The table lists the minimum optical phonon frequency and maximum atomic spin moment of 12 crystals of space group Cmmm, calculated with PBEsol in the unnamed plane-wave code.

```json
[
  {"crystal": "MnCoF4", "min. optical phonon at Γ (cm⁻¹)": 57.37, "max. spin moment of an atom (μB)": 4.161},
  {"crystal": "TiNbCr2O8", "min. optical phonon at Γ (cm⁻¹)": -55.91, "max. spin moment of an atom (μB)": 1.968},
  {"crystal": "CrIn2TeO8", "min. optical phonon at Γ (cm⁻¹)": 89.30, "max. spin moment of an atom (μB)": 1.711},
  {"crystal": "Hf2VWO8", "min. optical phonon at Γ (cm⁻¹)": 68.79, "max. spin moment of an atom (μB)": 1.691},
  {"crystal": "Zr2VWO8", "min. optical phonon at Γ (cm⁻¹)": 64.06, "max. spin moment of an atom (μB)": 1.682},
  {"crystal": "Ti2VWO8", "min. optical phonon at Γ (cm⁻¹)": 109.56, "max. spin moment of an atom (μB)": 1.363},
  {"crystal": "VPO4", "min. optical phonon at Γ (cm⁻¹)": 149.43, "max. spin moment of an atom (μB)": 1.064},
  {"crystal": "BaNi3O4", "min. optical phonon at Γ (cm⁻¹)": -48.82, "max. spin moment of an atom (μB)": 0.727},
  {"crystal": "V3PbO8", "min. optical phonon at Γ (cm⁻¹)": -137.18, "max. spin moment of an atom (μB)": 0.636},
  {"crystal": "NbRuO4", "min. optical phonon at Γ (cm⁻¹)": -184.83, "max. spin moment of an atom (μB)": 0.234},
  {"crystal": "BaCu3O4", "min. optical phonon at Γ (cm⁻¹)": 104.08, "max. spin moment of an atom (μB)": 0.217},
  {"crystal": "CuBiF4", "min. optical phonon at Γ (cm⁻¹)": -82.53, "max. spin moment of an atom (μB)": 0.078}
]
```

The minimum optical phonon frequency shows no obvious dependence on the maximum atomic spin moment across the table. The maximum atomic spin moment ranges from 0.078 μB for CuBiF4 to 4.161 μB for MnCoF4. For Ti2VWO8 1.363 μB, Zr2VWO8 1.682 μB, Hf2VWO8 1.691 μB, which differ only in one element taken from successive rows of the same group, the maximum atomic spin moment rises each time. Imaginary frequencies are listed here as negative numbers, and any such entry means that this form of the structure is not stable. Calculations of this kind do not show whether all of these crystals can be made, and some exist only on paper.